Calculated band gap and mean nearest-neighbour distance for crystals that contain sodium

Here are the band gap and mean nearest-neighbour distance I got for 15 crystals that contain sodium. All values were calculated in CP2K 2026.2 with LDA.

```
crystal	band gap (eV)	mean nearest-neighbour distance (Å)
Na3Sb (Pmm2)	0.000	3.22
NaSi2N3 (Cmc2_1)	4.497	1.81
NaCl (rock salt)	4.989	2.75
NaScS2 (R-3m)	1.495	2.61
Na4Mg2SeS3 (Fmm2)	2.427	2.62
Cs2NaLaBr2Cl4 (P4/mmm)	2.593	2.88
Na2CaSnO4 (C2/m)	2.113	2.17
NaGaSeS (R3m)	0.312	2.61
Na3Sb (P6_3/mmc)	0.468	3.06
NaAgO (half-Heusler)	0.000	2.38
Na2ZnSnO4 (P1)	1.548	2.10
NaInS2 (R-3m)	1.660	2.67
NaTlS2 (R-3m)	0.651	2.74
NaTiSe2 (R-3m)	0.000	2.64
NaInO2 (R-3m)	2.100	2.24
```

The band gap did not follow the mean nearest-neighbour distance in any clear way here. Calculations of this kind did not show whether all of these crystals can be made, and some of them exist only on paper.